## Results on band gap, lattice parameter a and elastic constant C12 for crystals with the cubic perovskite structure

Below are the band gap, lattice parameter a and elastic constant C12 of 11 crystals with the cubic perovskite structure. All values come from PBEsol calculations run in GPAW 26.7.0.

| crystal | band gap (eV) | a (Å) | C12 (GPa) |
|---|---|---|---|
| NaPbI3 | 1.07 | 6.20 | 4.2 |
| RbCdBr3 | 0.69 | 5.45 | 17.1 |
| CsGaCl3 | 0.00 | 5.10 | 24.7 |
| CsMnF3 | 1.69 | 4.31 | 50.1 |
| ZrGeO3 | 1.40 | 4.08 | 85.5 |
| HfGeO3 | 1.42 | 4.07 | 82.8 |
| KTaO3 | 2.08 | 3.99 | 75.9 |
| NaTaO3 | 2.23 | 3.95 | 71.8 |
| BaGeO3 | 0.00 | 3.92 | 105.1 |
| SrCuH3 | 0.00 | 3.71 | 51.6 |
| SnSiO3 | 1.07 | 3.68 | 175.5 |

Among these crystals, SnSiO3 has the highest elastic constant C12 (175.5 GPa) and NaPbI3 the lowest (4.2 GPa). Where the elastic constant C12 is higher, the lattice parameter a is usually smaller. For ZrGeO3 and SrCuH3, things go the other way: ZrGeO3 leads in elastic constant C12 with 85.5 GPa against 51.6 GPa, but its lattice parameter a is larger, at 4.08 Å compared with 3.71 Å.